**Calculated maximum shift of a host atom and defect formation energy for nitrogen interstitials**

This table covers 18 nitrogen interstitials. The columns give maximum shift of a host atom and defect formation energy, calculated with PET-OMAD-S using UPET.

```
crystal,crystal structure,defect,max. shift of a host atom (Å),defect formation energy (eV)
VB2,P6/mmm,"N interstitial, cell of 25 atoms",0.189,4.34
TaNbN2,P-6m2,"N interstitial, cell of 33 atoms",0.617,3.99
TaNb2N3,P-6m2,"N interstitial, cell of 25 atoms",0.660,3.92
TiB2,P6/mmm,"N interstitial, cell of 25 atoms",0.120,3.81
TiIr2RuO8,Cmm2,"N interstitial, cell of 25 atoms",0.643,3.66
HfTiCN,R3m,"N interstitial, cell of 29 atoms",0.213,2.65
Cu,fcc,"N interstitial, cell of 28 atoms",0.111,1.88
KCu4Se3,P4/mmm,"N interstitial, cell of 33 atoms",0.811,1.82
SrPd2,cubic Laves,"N interstitial, cell of 25 atoms",0.366,1.13
W2C,Pbcn,"N interstitial, cell of 25 atoms",0.124,0.74
Ga5Pd,I4/mcm,"N interstitial, cell of 25 atoms",0.274,0.45
TiTaAl6,Cmmm,"N interstitial, cell of 33 atoms",0.130,-0.23
V2AlC,P6_3/mmc,"N interstitial, cell of 33 atoms",0.163,-0.39
Al,fcc,"N interstitial, cell of 28 atoms",0.126,-0.67
Al8BC5,R-3m,"N interstitial, cell of 43 atoms",0.542,-1.36
V2H,I4_1/amd,"N interstitial, cell of 25 atoms",2.507,-3.03
Ti5Te4,I4/m,"N interstitial, cell of 28 atoms",0.226,-3.55
Hf,hcp,"N interstitial, cell of 37 atoms",0.019,-4.06
```

- The largest maximum shift of a host atom belongs to the N interstitial in V2H. The smallest belongs to the N interstitial in Hf.
- In these data, the maximum shift of a host atom does not follow the defect formation energy in any clear way.
- The 3 crystals that contain vanadium have a mean maximum shift of a host atom of 0.953 Å. The others average 0.332 Å.

We consider neutral defects only. Each energy assumes that atoms are exchanged with the pure elements.